**A table of Poisson's ratio, volume per atom, longitudinal speed of sound and Debye temperature for crystals of three elements**

What this table holds is the Poisson's ratio, volume per atom, longitudinal speed of sound and Debye temperature of 11 crystals of three elements. None of it is measured: every value comes from LDA calculations run in the unnamed plane-wave code.

\begin{tabular}{lrrrrr}
\hline
crystal & structure & Poisson's ratio & volume per atom (Å³) & longitudinal speed of sound (km/s) & elastic Debye temperature (K) \\
\hline
HfTi3N4 & Pm-3m & 0.23 & 9.694 & 8.4 & 770.21 \\
Li8TiO6 & P6\_3cm & 0.24 & 8.961 & 8.0 & 741.83 \\
Li8GeO6 & P6\_3cm & 0.23 & 8.797 & 7.6 & 723.56 \\
W3Mo5N8 & Pmm2 & 0.26 & 9.707 & 7.7 & 685.48 \\
NiRuSi2 & P2\_1 & 0.31 & 11.713 & 7.1 & 548.23 \\
Si2Ge3C & I-4m2 & 0.23 & 17.484 & 6.5 & 488.72 \\
ZnIn2O4 & spinel & 0.33 & 12.273 & 6.0 & 439.97 \\
LuTaO4 & Pc & 0.31 & 11.621 & 5.2 & 399.07 \\
Ge2SeS3 & R-3m & 0.29 & 19.322 & 4.6 & 308.98 \\
Mg5CdTe6 & C2 & 0.28 & 25.712 & 4.0 & 250.52 \\
PdPt3Te8 & R-3 & 0.36 & 23.323 & 3.9 & 216.56 \\
\hline
\end{tabular}

Mg5CdTe6 comes out with the largest volume per atom in the table, 25.712 Å³, while Li8GeO6 has the smallest, 8.797 Å³. If you sort by Debye temperature, the volumes per atom tend to drop as you go, so a higher Debye temperature mostly goes with a smaller volume per atom. An exception is HfTi3N4: its Debye temperature is higher than that of Li8GeO6 (770.21 K against 723.56 K), yet its volume per atom is larger (9.694 Å³ against 8.797 Å³). The mean volume per atom is 10.413 Å³ for the 4 crystals that contain oxygen and 16.708 Å³ for all the rest.